Here we collect the degree of spin polarisation near the Fermi level, mean nearest-neighbour distance, density of states near the Fermi level and net spin moment per atom of 11 crystals that contain iron. Every value was calculated with PBEsol, using VASP 6.6.1.

```
crystal       structure  degree of spin polarisation (%)  mean nearest-neighbour distance (Å)  DOS within 0.2 eV of the Fermi level (states/eV per atom)  net moment per atom (μB)
CdFeCoPb           P4mm                            63.91                                2.729                                                        1.1                     0.858
FeCo2Ni4Au         Pmm2                            68.43                                2.465                                                        1.0                     1.021
ScHfFe4           F-43m                            19.16                                2.564                                                        0.8                     0.958
Fe4Ni              I4/m                            36.02                                2.427                                                        1.0                     2.158
NbFe2       cubic Laves                             3.09                                2.499                                                        1.4                     0.550
Fe2Pd             P-3m1                            72.70                                2.583                                                        1.1                     1.926
Fe2Co            I4/mmm                            35.65                                2.429                                                        1.7                     1.664
Fe6Ru              C2/m                            24.55                                2.422                                                        1.0                     2.012
GaFe3Co4         P4/mmm                            38.56                                2.425                                                        0.6                     1.759
MnFe2Co            P4mm                            49.21                                2.407                                                        0.8                     1.963
AlFe2Rh          P4/mmm                            40.08                                2.546                                                        0.8                     1.106
```

We looked for a connection between the mean nearest-neighbour distance and the degree of spin polarisation near the Fermi level in these data, but there is no clear one.